### Computed change in volume per atom and density of states near the Fermi level for point defects in crystals that contain antimony

The table lists the change in volume per atom and density of states near the Fermi level of 14 point defects in crystals that contain antimony. All values were calculated with r2SCAN in the unnamed plane-wave code.

| crystal | crystal structure | defect | change in volume (%) | DOS within 0.4 eV of the Fermi level (states/eV per atom) |
|---|---|---|---|---|
| LaPd2Sb2 | P4/nmm | 12.5% Ge | −1.67 | 0.4 |
| Sb | R-3m | 6.25% Au | −5.82 | 0.4 |
| Cu2Sb | P4/nmm | 25% Pb | 1.32 | 0.3 |
| GaIn4Sb5 | R3m | 5% Te | 0.96 | 0.1 |
| Ni9Sn2Sb | P4/mmm | Pt-doped, cell of 48 atoms | 1.01 | 0.6 |
| NiSb3 | Im-3 | 25% Fe | −1.45 | 0.4 |
| Cu3SbTe4 | I-42m | Ag-doped, cell of 32 atoms | 1.41 | 0.4 |
| Nb3Sb | Pm-3n | As-doped, cell of 32 atoms | −1.02 | 0.7 |
| In2SbP | R3m | 12.5% Cd | −1.08 | 0.2 |
| In3Sb2P | P3m1 | Hg-doped, cell of 24 atoms | −0.61 | 0.1 |
| SnSb2Te2S2 | R-3m | 25% Ag | −2.24 | 0.3 |
| PtSb2 | Pa-3 | Ga-doped, cell of 48 atoms | −0.44 | 0.2 |
| Pa3Sb4 | I-43d | 8.33% Zr | −0.93 | 2.1 |
| ZrHfSbAs | P6_3mc | Nb-doped, cell of 32 atoms | −0.70 | 0.3 |

The change in volume per atom ranges from −5.82 % for Sb with 6.25% Au to 1.41 % for Ag-doped Cu3SbTe4. Compare the change in volume per atom with the density of states near the Fermi level. No clear pattern appears.